### Transverse speed of sound, density, shear modulus and effective hole mass of crystals of three elements

For 7 crystals of three elements, we compute the transverse speed of sound, density, shear modulus and effective hole mass with PBEsol, using the unnamed plane-wave code, and collect the results in the table below.

| crystal | transverse speed of sound (km/s) | density (g/cm³) | shear modulus (GPa) | hole mass (mₑ) |
|---|---|---|---|---|
| GaInP2 (P3m1) | 2.95 | 4.509 | 39.2 | 0.191 |
| AgAu3O2 (R-3m) | 0.94 | 11.719 | 10.4 | 0.294 |
| LiInTe2 (I-42d) | 1.46 | 4.831 | 10.3 | 0.338 |
| Sc4InN5 (Immm) | 5.18 | 5.297 | 142.3 | 0.465 |
| TlAgSe (Pnma) | 1.24 | 9.261 | 14.3 | 0.613 |
| Si7GeC8 (P3m1) | 7.08 | 3.603 | 180.7 | 0.630 |
| LaSbO3 (R3m) | 1.67 | 5.016 | 14.1 | 1.306 |

Most crystals follow one pattern here: the higher the density, the lower the transverse speed of sound. Compared with LiInTe2, Sc4InN5 goes against the trend. It has a higher density, 5.297 g/cm³ instead of 4.831 g/cm³, and still its transverse speed of sound of 5.18 km/s is higher than the 1.46 km/s of LiInTe2. AgAu3O2 has the highest density in the table (11.719 g/cm³), and Si7GeC8 has the lowest density (3.603 g/cm³). The 3 crystals that contain indium have a mean density of 4.879 g/cm³, while the others average 7.400 g/cm³.